The table lists the density and mean nearest-neighbour distance of 9 crystals of three elements, calculated with MEAM in LAMMPS. The mean atomic mass is derived from the formula alone.

\begin{tabular}{lrrrr}
\hline
crystal & structure & density (g/cm³) & mean atomic mass (u) & mean nearest-neighbour distance (Å) \\
\hline
TiAlN2 & P4/mmm & 4.64 & 25.72 & 2.0760 \\
MnFeCo6 & P4/mmm & 8.57 & 58.05 & 2.5010 \\
Mn2Fe2Ni & Fmm2 & 7.84 & 56.05 & 2.4707 \\
Fe3CoNi & Fmm2 & 8.24 & 57.03 & 2.4539 \\
Al2CoNi & P2/m & 6.01 & 42.90 & 2.4621 \\
MnCoNi6 & Pmm2 & 8.66 & 58.25 & 2.4828 \\
Cr2Fe2Ni & Fmm2 & 7.79 & 54.88 & 2.4567 \\
AlCoNi & half-Heusler & 5.65 & 48.20 & 2.3989 \\
Mn2FeNi & P2/m & 7.80 & 56.10 & 2.5589 \\
\hline
\end{tabular}

The highest density is found for MnCoNi6 and the lowest for TiAlN2, with 8.66 g/cm³ and 4.64 g/cm³. As a rule, the density is higher where the mean atomic mass is higher, with some exceptions.

Compared with Al2CoNi, AlCoNi has the higher mean atomic mass (48.20 u against 42.90 u) and still the lower density (5.65 g/cm³ against 6.01 g/cm³). Despite heavier atoms, AlCoNi has the lower density of the two. Its atoms take up more room, 14.17 Å³ per atom compared with 11.86 Å³ for Al2CoNi, and density is mean atomic mass over volume per atom. Averaged over the 3 crystals that contain aluminium, the density is 5.43 g/cm³, against 8.15 g/cm³ for the rest.